Each row is one of 11 crystals of two elements. The columns give the transverse speed of sound, Young's modulus, Poisson's ratio and formation energy. These are calculated values, obtained with SevenNet-0 in SevenNet.

```
crystal            transverse speed of sound (km/s)  Young's modulus (GPa)  Poisson's ratio  formation energy (eV/atom)
GeC (zinc blende)                               4.1                    242           0.2574                       0.403
Fe4B3 (C2/c)                                    3.6                    250           0.3383                      -0.371
IrO2 (Pa-3)                                     2.8                    261           0.3430                      -0.714
MoP2 (C2/m)                                     2.7                    124           0.3816                      -0.601
V2Co (I4/mcm)                                   2.5                    123           0.3997                      -0.095
NiPd (WC type)                                  2.2                    132           0.3664                       0.068
Na2Zn (I4/mcm)                                  1.9                     21           0.3242                       0.023
GeSn (wurtzite)                                 1.5                     33           0.3673                       0.037
HgS (zinc blende)                               1.1                     24           0.4127                      -0.130
In4Pt (Im-3m)                                   1.0                     24           0.4425                      -0.218
PtPb2 (P31m)                                    0.8                     22           0.3861                      -0.171
```

In4Pt has the highest Poisson's ratio in the table, 0.4425. GeC has the lowest Poisson's ratio, 0.2574. Sorting by Poisson's ratio roughly reverses the order by transverse speed of sound. Crystals with a higher Poisson's ratio mostly have a lower transverse speed of sound. Compare MoP2 and Na2Zn. MoP2 has the higher Poisson's ratio, 0.3816 against 0.3242. But its transverse speed of sound is higher, 2.7 km/s against 1.9 km/s. MoP2 and PtPb2 are close in Poisson's ratio, with 0.3816 and 0.3861. Still, their values of transverse speed of sound are far apart, 2.7 km/s and 0.8 km/s.